Listed here are 10 crystals of space group R-3m that contain nitrogen together with their density and mean nearest-neighbour distance, which were computed with LDA using SIESTA. The mean atomic mass listed in the table is not a result of the calculations but follows directly from the chemical formula.

| crystal | density (g/cm³) | mean atomic mass (u) | mean nearest-neighbour distance (Å) |
|---|---|---|---|
| Hf3TiN4 | 12.4 | 79.92 | 2.19 |
| ScHfN2 | 9.5 | 62.87 | 2.22 |
| ZrPbN2 | 9.5 | 81.61 | 2.34 |
| MgHfN2 | 8.8 | 57.70 | 2.20 |
| Zr2Ti4NbN7 | 6.7 | 40.35 | 2.14 |
| Sc2AlIn2N5 | 6.3 | 41.66 | 2.20 |
| Ba2BrN | 5.6 | 92.14 | 2.90 |
| Sc3GaN4 | 5.1 | 32.58 | 2.18 |
| Sc3AlN4 | 4.4 | 27.23 | 2.16 |
| MgTiN2 | 4.4 | 25.05 | 2.09 |

The mean atomic mass and the mean nearest-neighbour distance tend to rise together: where the mean atomic mass is higher, the mean nearest-neighbour distance is mostly larger too. Hf3TiN4 and MgHfN2 go against this: Hf3TiN4 has the higher mean atomic mass of the two (79.92 u against 57.70 u), yet its mean nearest-neighbour distance is smaller (2.19 Å against 2.20 Å). At one end of the range stands Ba2BrN, whose mean nearest-neighbour distance of 2.90 Å is the largest in the table, and at the other end MgTiN2, with 2.09 Å.